### Calculated band gap on the k-point mesh and formation energy for crystals of space group P-1 that contain oxygen

Below, the band gap on the k-point mesh and formation energy of 8 crystals of space group P-1 that contain oxygen are shown. These values were obtained from PBE+U calculations in VASP. Zero stands for any gap under 0.1 eV.

| crystal | gap on the k-point mesh (eV) | formation energy (eV/atom) |
|---|---|---|
| NiPbAsO4 | 1.5 | -1.38 |
| MnFe2NiO6 | 0.5 | -1.51 |
| MnAs3O9 | 1.1 | -1.67 |
| Li3Ni4SnO8 | 0.2 | -1.67 |
| RbK3VO4 | 1.0 | -2.01 |
| Ca2CrIrO6 | 0.0 | -2.40 |
| RbV8O16 | 0.3 | -2.48 |
| La5CoRe3O16 | 0.1 | -2.96 |

The band gap on the k-point mesh and the formation energy tend to rise together. A larger band gap on the k-point mesh is mostly found with a higher formation energy. MnAs3O9 is an exception. Its band gap on the k-point mesh is larger than that of MnFe2NiO6 (1.1 eV against 0.5 eV). Yet its formation energy, -1.67 eV/atom, is lower than that of MnFe2NiO6, -1.51 eV/atom.